# Longitudinal speed of sound and Poisson's ratio of crystals of space group I4mm

Below are the longitudinal speed of sound and Poisson's ratio of 12 crystals of space group I4mm. We calculated them with PET-MAD-S 1.6, using UPET.

\begin{tabular}{lrr}
\hline
crystal & longitudinal speed of sound (km/s) & Poisson's ratio \\
\hline
AlGaInSb3 & 3.858 & 0.29 \\
ScInBiN3 & 5.125 & 0.26 \\
CdIrSi3 & 4.645 & 0.37 \\
AlGaInN3 & 7.149 & 0.27 \\
AlGaInP3 & 5.720 & 0.26 \\
AlGaInAs3 & 4.650 & 0.27 \\
LaAl3Pt & 4.391 & 0.30 \\
Zr4Hf3C2N5 & 6.426 & 0.23 \\
LuScInN3 & 6.477 & 0.21 \\
Zn2InCd3Pt2 & 3.362 & 0.40 \\
VSiGe & 7.198 & 0.18 \\
Cs2InAgClF5 & 3.249 & 0.32 \\
\hline
\end{tabular}

The Poisson's ratio ranges from 0.18 for VSiGe to 0.40 for Zn2InCd3Pt2. Here Poisson's ratio and longitudinal speed of sound mostly move in opposite directions. A higher Poisson's ratio usually comes with a lower longitudinal speed of sound. CdIrSi3 and AlGaInSb3 break the pattern. With 0.37 against 0.29, CdIrSi3 has the higher Poisson's ratio. Its longitudinal speed of sound of 4.645 km/s is higher than the 3.858 km/s of AlGaInSb3. Split the table in two. The 4 crystals that contain nitrogen have a mean Poisson's ratio of 0.24. The others have a mean of 0.30.